### Computed formation energy and volume per atom of crystals that contain mercury

The values below were calculated, not measured. They cover formation energy and volume per atom for 19 crystals that contain mercury and were obtained with MACE-MPA-0 in MACE 0.3.16.

```json
[
  {"crystal": "TiHgB2O6", "structure": "R-3", "formation energy (eV/atom)": -2.306, "volume per atom (Å³)": 10.89},
  {"crystal": "Mg3ZnHg2O6", "structure": "C2", "formation energy (eV/atom)": -1.728, "volume per atom (Å³)": 14.05},
  {"crystal": "MgHgO2", "structure": "Amm2", "formation energy (eV/atom)": -1.464, "volume per atom (Å³)": 13.41},
  {"crystal": "Mg5HgSe5S", "structure": "Cm", "formation energy (eV/atom)": -1.102, "volume per atom (Å³)": 27.16},
  {"crystal": "Mg2CdHgTe3S", "structure": "Pmm2", "formation energy (eV/atom)": -0.659, "volume per atom (Å³)": 33.14},
  {"crystal": "Cd3HgSeS3", "structure": "P3m1", "formation energy (eV/atom)": -0.512, "volume per atom (Å³)": 27.46},
  {"crystal": "Sr3Ca3Hg4", "structure": "Amm2", "formation energy (eV/atom)": -0.455, "volume per atom (Å³)": 33.86},
  {"crystal": "MgZnCd2Hg2Te6", "structure": "C2", "formation energy (eV/atom)": -0.449, "volume per atom (Å³)": 35.32},
  {"crystal": "Zn2Cd2HgTe5", "structure": "Cm", "formation energy (eV/atom)": -0.423, "volume per atom (Å³)": 33.86},
  {"crystal": "Be3HgTe2S2", "structure": "R3m", "formation energy (eV/atom)": -0.385, "volume per atom (Å³)": 21.72},
  {"crystal": "Cu2HgI4", "structure": "I-42m", "formation energy (eV/atom)": -0.377, "volume per atom (Å³)": 35.39},
  {"crystal": "MgHg3Te4", "structure": "Pm", "formation energy (eV/atom)": -0.357, "volume per atom (Å³)": 36.46},
  {"crystal": "Ga2HgTe4", "structure": "I-4", "formation energy (eV/atom)": -0.334, "volume per atom (Å³)": 33.75},
  {"crystal": "CdHgPCl", "structure": "P3m1", "formation energy (eV/atom)": -0.276, "volume per atom (Å³)": 29.31},
  {"crystal": "HgPbS2", "structure": "P-4m2", "formation energy (eV/atom)": -0.207, "volume per atom (Å³)": 31.60},
  {"crystal": "Al4NiHg", "structure": "R-3m", "formation energy (eV/atom)": -0.186, "volume per atom (Å³)": 17.70},
  {"crystal": "Hg2BiBr", "structure": "P3m1", "formation energy (eV/atom)": -0.127, "volume per atom (Å³)": 33.66},
  {"crystal": "NiHg", "structure": "P4/mmm", "formation energy (eV/atom)": 0.233, "volume per atom (Å³)": 15.74},
  {"crystal": "Sc2In2CdHgC4", "structure": "P-4m2", "formation energy (eV/atom)": 0.836, "volume per atom (Å³)": 17.64}
]
```

The formation energy ranged from −2.306 eV/atom for TiHgB2O6 to 0.836 eV/atom for Sc2In2CdHgC4. In this set, volume per atom and formation energy appeared unrelated. Crystals that contain oxygen, 3 in all, averaged −1.833 eV/atom in formation energy, against −0.299 eV/atom for the remaining ones. It remains open from these calculations whether all the crystals can be made. Several are only hypothetical.